The table below lists the electron affinity and ionisation energy of 8 films with (11-20) faces, all of which I calculated with revPBE in GPAW. The structures used here had been relaxed beforehand with r2SCAN, not with the method of the calculations themselves.

```
crystal          crystal structure    film  electron affinity (eV)  ionisation energy (eV)
MgCdS2(11-20)                 R-3m  15.2 Å                    4.03                     5.0
K2PtSi2(11-20)               P-3m1   8.6 Å                    3.41                     3.5
GaAlAs2(11-20)                 R3m   8.0 Å                    3.95                     5.1
KYS2(11-20)                   R-3m   4.1 Å                    2.06                     5.2
CaGaGeH(11-20)                P3m1  10.4 Å                    3.48                     4.0
MgCdSeS(11-20)                P3m1  12.5 Å                    3.78                     5.8
CaCN2(11-20)                  R-3m   3.7 Å                    1.59                     5.2
GeSnTeSe(11-20)                R3m   8.4 Å                    3.70                     4.6
```

No crystal here exceeds the electron affinity of MgCdS2(11-20), which is 4.03 eV, and none falls below that of CaCN2(11-20), which is 1.59 eV. The electron affinity does not follow the ionisation energy in any clear way here.